Computed values for crystals that contain gallium: electronic permittivity, elastic constant C33 and elastic constant C13

For each of 9 crystals that contain gallium, the table gives the electronic permittivity, elastic constant C33 and elastic constant C13 as calculated with PBE in VASP.

| crystal | structure | electronic relative permittivity | C33 (GPa) | C13 (GPa) |
|---|---|---|---|---|
| Al5GaN6 | R3 | 4.74 | 363 | 93.6 |
| GaN | wurtzite | 6.00 | 355 | 78.3 |
| ScGaN2 | P3m1 | 6.62 | 197 | 105.6 |
| GaInBi2O6 | P-6m2 | 5.95 | 179 | 114.8 |
| GaAlP2 | R3m | 9.34 | 163 | 37.9 |
| Al3Ga2InP6 | P31m | 9.30 | 161 | 35.5 |
| AlGa4P5 | I-4m2 | 10.09 | 126 | 54.4 |
| AlGa2P3 | I-4m2 | 9.73 | 124 | 55.1 |
| ZnAlGaSe4 | I-4 | 6.93 | 61 | 28.6 |

There is a general tendency for a higher elastic constant C33 to be accompanied by a lower electronic permittivity. The tendency does not hold for GaAlP2 and ZnAlGaSe4. Here the crystal with the higher elastic constant C33, GaAlP2 (163 GPa against 61 GPa), has the higher electronic permittivity (9.34 against 6.93). The highest electronic permittivity in the table belongs to AlGa4P5, at 10.09, and the lowest to Al5GaN6, at 4.74. Whether every crystal listed here can actually be made is not established by these calculations. Some are known only on paper.